The following mean nearest-neighbour distance and surface energy of 7 films with (110) faces were calculated with the chgnet package at the CHGNet 0.3.0 level.

```
crystal       crystal structure    film  mean nearest-neighbour distance (Å)  surface energy (J/m²)
Mg3ZnO4(110)             P4/mmm   8.5 Å                                2.112                  0.727
ScN(110)              rock salt  12.8 Å                                2.157                  1.508
CuBr(110)           zinc blende   4.0 Å                                2.358                  0.034
TiCo2Sn(110)            Heusler   4.2 Å                                2.409                  0.681
FeNi(110)                P4/mmm   3.5 Å                                2.483                  1.623
AlCuTe2(110)              I-42d   8.5 Å                                2.556                  0.197
AuPd(110)                P4/mmm   6.0 Å                                2.791                  0.777
```

AuPd(110) has the largest mean nearest-neighbour distance in the table (2.791 Å), and Mg3ZnO4(110) has the smallest mean nearest-neighbour distance (2.112 Å). The table gives no sign of a systematic relation between mean nearest-neighbour distance and surface energy.